This entry collects band gaps of 9 crystals that contain antimony. We calculated everything with HSE03, using VASP. The structures used here were relaxed with PBE+D3(BJ) first. Mean atomic mass comes straight from the formula, not from the calculations.

```
crystal        structure  mean atomic mass (u)  band gap (eV)
Sb2O3               Pccn                  58.3           2.60
Sb10Se3             R-3m                 111.9           0.00
BiSbTe3           P2_1/m                 142.7           0.37
Sb2Te3              Pnma                 125.3           0.55
MnBiSbTe4            R3m                 128.0           0.35
TaSbCl8               P2                  58.6           2.59
Bi4Sb4Te5SeS6         Pm                 111.6           0.78
Sb2Se3              Pnma                  96.1           1.07
Sb2S3               C2/m                  67.9           1.23
```

In most cases the crystal with the higher mean atomic mass has the smaller band gap. BiSbTe3 and Sb10Se3 don't fit this. The mean atomic mass of BiSbTe3 is higher (142.7 u vs. 111.9 u), but its band gap of 0.37 eV is larger than the 0.00 eV of Sb10Se3. Mean band gap: 0.51 eV for the 4 crystals that contain tellurium, 1.50 eV for all others. Sb2O3 comes out with the largest band gap, 2.60 eV. The smallest band gap belongs to Sb10Se3, at 0.00 eV.